# Crystals of space group P3m1: density, maximum zone-centre phonon frequency without LO shift and minimum optical phonon frequency

The table below gives the density, maximum zone-centre phonon frequency without LO shift and minimum optical phonon frequency of 11 crystals of space group P3m1. All values were obtained from CHGNet 0.3.0 calculations carried out in the chgnet package.

```
crystal	density (g/cm³)	max. phonon at Γ, no LO shift (cm⁻¹)	min. optical phonon at Γ (cm⁻¹)
ZrHfVO6	7.3	638.60	-189
Cd5CoO6	6.1	439.40	30
ZnCdTe2	5.5	127.19	17
In2PN	5.5	368.32	30
MgZn5Te3Se3	4.9	249.40	11
MgZn2O3	4.5	551.39	53
Cd2AsCl	4.5	152.88	25
Si3Ge5	4.1	339.18	25
AlBN2	3.3	964.02	176
SiC2	3.3	999.84	182
Mg5CoO6	3.1	548.87	64
```

A higher density is, on the whole, accompanied by a lower minimum optical phonon frequency. This tendency is not without exceptions. Cd5CoO6 has a higher density than MgZn5Te3Se3 (6.1 g/cm³ against 4.9 g/cm³), yet its minimum optical phonon frequency is higher (30 cm⁻¹ against 11 cm⁻¹). At 182 cm⁻¹, the minimum optical phonon frequency of SiC2 is the highest in the set. The lowest value, −189 cm⁻¹, belongs to ZrHfVO6.

Negative entries in the table denote imaginary phonon frequencies, which indicate that the structure is not stable in this form.